### A table of longitudinal speed of sound and Poisson's ratio for crystals that contain calcium

Here we have calculated the longitudinal speed of sound and Poisson's ratio for 13 crystals that contain calcium, using MACE-MPA-0 as the method and MACE as the program, and collected the results in a table. The mean atomic mass in the table is not a result of the calculations. It follows directly from the chemical formula.

```
crystal      structure  mean atomic mass (u)  longitudinal speed of sound (km/s)  Poisson's ratio
Ca3Au8           Im-3m                154.18                                2.24             0.39
BaCaHf2O6         P4mm                 63.04                                5.46             0.33
CaLi2SiO4       P3_121                 18.25                                7.49             0.23
CaCdAsI           Pmm2                 88.58                                2.80             0.41
Ca2ScTaO6         Pmm2                 40.21                                5.84             0.30
Ca2SiO4         P2_1/c                 24.61                                6.98             0.29
SrCaCu2O4       P4/mmm                 39.85                                6.19             0.26
Ca2MgNi3H9       P-3m1                 19.31                                6.53             0.27
SrCa3       Cu3Au type                 51.96                                3.61             0.31
Sr3Ca5          I4/mmm                 57.91                                3.42             0.32
Ca3ZnO4           Cmmm                 31.20                                6.66             0.31
CaMg5W2O12         P-1                 36.06                                6.48             0.28
CaMgNb2P4       P4/mmm                 46.76                                6.15             0.26
```

There is a clear trend between the Poisson's ratio and the mean atomic mass. On the whole, the crystals with a higher Poisson's ratio also show a higher mean atomic mass. The comparison of Ca3ZnO4 with CaMgNb2P4 goes against the trend. Although Ca3ZnO4 has the higher Poisson's ratio of the two, 0.31 rather than 0.26, its mean atomic mass is lower: 31.20 u against 46.76 u. Averaged over the 3 crystals that contain magnesium, the Poisson's ratio is 0.27. For all the other crystals, the average is 0.32.